**Results for crystals of the NiAs type: volume per atom and lattice parameter c**

The table below lists the volume per atom and lattice parameter c of 11 crystals of the NiAs type, all calculated with PET-OMAD-S in UPET.

```
crystal,volume per atom (Å³),c (Å)
MgO,9.555,5.120
PtSi,15.676,5.281
PtPb,21.959,5.480
ZnPt,16.331,5.497
GaSi,17.772,5.614
SnC,13.892,5.820
LiCl,16.198,5.973
CdS,20.033,6.369
HfSi,19.357,6.800
AlRh,13.830,7.656
TiSi,14.608,8.212
```

Across these crystals, the lattice parameter c showed no clear dependence on the volume per atom. SnC and AlRh had nearly the same volume per atom (13.892 Å³ and 13.830 Å³) but clearly different values of lattice parameter c (5.820 Å and 7.656 Å).